UPET 0.3.1 calculations at the PET-MAD-S 1.6+D3(BJ) level were carried out for 10 point defects in crystals that contain molybdenum, and the resulting distance to the site's neighbours and change in volume per atom are tabulated below.

| crystal | crystal structure | defect | mean distance to neighbours (Å) | change in volume (%) |
|---|---|---|---|---|
| MoS2 | P6_3/mmc | 6.25% I | 2.753 | 3.5 |
| WMo3S8 | Pmm2 | Se-doped, cell of 24 atoms | 2.508 | 0.9 |
| Mo4Se3S5 | P3m1 | 5% As | 2.553 | 0.4 |
| WMoO4 | P-6m2 | Ta-doped, +2% biaxial strain in the (0001) plane, cell of 24 atoms | 2.077 | 0.0 |
| WMoTe2S2 | P3m1 | Se-doped, cell of 24 atoms | 2.546 | 1.2 |
| WMoS4 | P-6m2 | 25% V | 2.358 | -0.6 |
| WMoP2Cl2 | P3m1 | Se-doped, cell of 24 atoms | 2.510 | 0.9 |
| WMoSe2S2 | Pm | P-doped, cell of 24 atoms | 2.423 | -0.1 |
| Mo2TeSe3 | P3m1 | As-doped, −3% biaxial strain in the (0001) plane, cell of 24 atoms | 2.537 | -0.1 |
| Mo4Se7S | P3m1 | Cl-doped, cell of 36 atoms | 2.505 | -0.7 |

Crystals with a larger distance to the site's neighbours tend to have a larger change in volume per atom as well. This tendency is not followed by Cl-doped Mo4Se7S and Ta-doped WMoO4. Although Cl-doped Mo4Se7S has the larger distance to the site's neighbours (2.505 Å against 2.077 Å), its change in volume per atom is smaller (-0.7 % against 0.0 %). A mean change in volume per atom of -0.1 % is found for the 4 crystals that contain selenium, compared with 1.0 % for the remainder.